Calculated band gaps of crystals of space group Imm2

The following table gives band gaps for 12 crystals of space group Imm2. These are calculated values, obtained with GPAW at the PBE level. The crystal structures were relaxed beforehand with r2SCAN. The mean atomic mass column comes from the formula alone and involves no calculation.

```
crystal     band gap (eV)  mean atomic mass (u)
Ta2W2Si7Ge            0.0                 83.23
Ta4Si7Ge              0.0                 82.75
In2BSb3               0.0                100.95
Al2GaBi3              0.0                125.10
YSc3InN5              0.7                 40.86
ZnCd4Se2S3            0.7                 76.91
Al2GaSb3              0.8                 81.49
YScGaN3               0.9                 40.93
Zn5Te4Se              1.1                 91.63
YScInN3               1.2                 48.45
Al2GaAs3              1.5                 58.08
Al2GaP3               1.6                 36.10
```

Crystals whose band gap is larger mostly show a lower mean atomic mass. Compare Zn5Te4Se with YSc3InN5: band gap 1.1 eV against 0.7 eV, mean atomic mass 91.63 u against 40.86 u. Here the larger band gap comes with a higher mean atomic mass, contrary to the tendency. In the series Al2GaP3 1.6 eV, Al2GaAs3 1.5 eV, Al2GaSb3 0.8 eV, Al2GaBi3 0.0 eV, one element is replaced by the next one down its group, and the band gap decreases every time.